**Elastic constant C13 and shear modulus in a set of crystals that contain aluminium**

Below are the elastic constant C13 and shear modulus of 10 crystals that contain aluminium. They were calculated with PBE. The program was VASP.

| crystal | C13 (GPa) | shear modulus (GPa) |
|---|---|---|
| YAlP2 (P3m1) | 48.0 | 8.2 |
| TiAlCu2 (P4/mmm) | 115.6 | 49.1 |
| Al2NiCu (P4/mmm) | 119.8 | 62.4 |
| AlIn2As3 (P3m1) | 28.1 | 28.7 |
| Sc3AlO6 (R3) | 107.5 | 88.0 |
| TiAl5CoW (P4/mmm) | 84.4 | 68.7 |
| Al2BSb2As (P3m1) | 30.9 | 38.5 |
| AlN (wurtzite) | 97.5 | 121.4 |
| Al3In2As3P2 (R3m) | 33.0 | 35.5 |
| Al2In3SbAs4 (R3m) | 27.3 | 17.8 |

In most cases, the crystal with the higher shear modulus also has the higher elastic constant C13. Compare AlN with Al2NiCu. The shear modulus is higher for AlN (121.4 GPa against 62.4 GPa). The elastic constant C13 is lower for AlN (97.5 GPa against 119.8 GPa). This runs against the tendency. AlIn2As3 and YAlP2 form another exception. AlIn2As3 has the higher shear modulus, at 28.7 GPa against 8.2 GPa. Yet its elastic constant C13 is lower, at 28.1 GPa against 48.0 GPa. 4 crystals in the table contain arsenic. Their mean shear modulus is 30.1 GPa. The mean for the other crystals is 66.3 GPa.